Here are 12 crystals of space group Amm2 with their maximum zone-centre phonon frequency without LO shift, volume per atom and formation energy. None of these numbers were measured. They come from PET-OMat-S calculations run in UPET 0.3.1.

| crystal | max. phonon at Γ, no LO shift (cm⁻¹) | volume per atom (Å³) | formation energy (eV/atom) |
|---|---|---|---|
| InAu2 | 150 | 20.23 | -0.1089 |
| Ag2PtI3Br | 220 | 32.84 | -0.2164 |
| KHf2InSe6 | 251 | 29.38 | -0.8826 |
| Fe3CoCuPd | 256 | 12.31 | 0.0411 |
| Ti2TaRu3Ge3 | 308 | 15.34 | -0.5333 |
| Ni2AsP | 338 | 13.47 | -0.3431 |
| NiPt5Si3 | 415 | 14.43 | -0.6049 |
| Co2PdPt3Si3 | 417 | 13.83 | -0.4587 |
| La2PtSi6 | 441 | 20.63 | -0.5265 |
| Al4PN3 | 648 | 12.87 | -0.9547 |
| FePdB2 | 722 | 9.29 | -0.0819 |
| MnCrC2 | 905 | 7.87 | 0.3615 |

The maximum zone-centre phonon frequency without LO shift ranges from 150 cm⁻¹ for InAu2 up to 905 cm⁻¹ for MnCrC2. As a rule, the volume per atom goes down as the maximum zone-centre phonon frequency without LO shift goes up. It is a tendency, not a law. La2PtSi6 and Fe3CoCuPd go against the trend. The maximum zone-centre phonon frequency without LO shift is 441 cm⁻¹ for La2PtSi6 and 256 cm⁻¹ for Fe3CoCuPd. But the volume per atom is 20.63 Å³ for La2PtSi6 and 12.31 Å³ for Fe3CoCuPd, so it is larger for La2PtSi6. KHf2InSe6 and Fe3CoCuPd nearly match in maximum zone-centre phonon frequency without LO shift (251 cm⁻¹ and 256 cm⁻¹). Their volume per atom values, 29.38 Å³ and 12.31 Å³, are far apart.